The table lists 8 films that contain nitrogen together with their mean nearest-neighbour distance and electron affinity, as calculated with PBEsol in VASP.

| crystal | crystal structure | film | mean nearest-neighbour distance (Å) | electron affinity (eV) |
|---|---|---|---|---|
| Al2GaInN4(010) | Cm | 8.1 Å | 1.892 | 4.085 |
| ScInN2(11-20) | R-3m | 9.8 Å | 2.155 | 3.780 |
| MgGeN2(100) | Pna2_1 | 11.0 Å | 1.866 | 3.505 |
| LuN(001) | rock salt | 14.1 Å | 2.294 | 3.327 |
| Sc5Al3Ga2N10(11-20) | – | 8 Å, Ga at the surface | 2.046 | 3.252 |
| MgSiN2(010) | Pna2_1 | 9.7 Å | 1.793 | 2.605 |
| Ti2N2O(110) | Cmc2_1 | 15.4 Å | 1.829 | 2.590 |
| ScAl2B3N6(11-20) | – | 9 Å, Sc at the surface | 1.614 | 1.290 |

Where the electron affinity is larger, the mean nearest-neighbour distance is usually larger too. The trend does not hold for Al2GaInN4(010) compared with LuN(001). With 4.085 eV against 3.327 eV, Al2GaInN4(010) has the larger electron affinity, but its mean nearest-neighbour distance of 1.892 Å is smaller than that of LuN(001), which is 2.294 Å. Likewise, MgGeN2(100) has a larger electron affinity than Sc5Al3Ga2N10(11-20) (3.505 eV and 3.252 eV), while its mean nearest-neighbour distance is smaller, with 1.866 Å for MgGeN2(100) and 2.046 Å for Sc5Al3Ga2N10(11-20).